## Results for films that contain oxygen: surface energy and mean nearest-neighbour distance

The table lists the surface energy and mean nearest-neighbour distance of 11 films that contain oxygen. I calculated all values with MACE-MPA-0+D3(BJ) in MACE.

```
crystal        crystal structure    film  surface energy (J/m²)  mean nearest-neighbour distance (Å)
Al2O3(0001)                 R-3c   6.5 Å                  1.929                               1.7829
SiO2(110)                 C222_1  13.1 Å                  1.845                               1.5940
LiTaO3(11-20)                R3c  10.4 Å                  1.537                               1.9022
SnO2(100)                 rutile   4.8 Å                  1.413                               2.0368
ZrO2(100)               P4_2/mnm  12.3 Å                  1.338                               2.0522
ZrSiO4(110)                F-43m   8.8 Å                  1.305                               1.6825
Gd2O3(0001)                P-3m1  11.7 Å                  1.151                               2.3075
TiO2(100)                   C2/m  11.7 Å                  0.922                               1.8524
Ba3Lu2O6(101)             I4/mmm  12.6 Å                  0.874                               2.2572
GeO2(0001)                P3_221  11.4 Å                  0.756                               1.7527
Cd2As2O7(110)               C2/m   5.5 Å                  0.650                               1.8143
```

The mean nearest-neighbour distance does not follow the surface energy in any clear way here. In this set, Gd2O3(0001) has the largest mean nearest-neighbour distance and SiO2(110) the smallest mean nearest-neighbour distance, with values of 2.3075 Å and 1.5940 Å.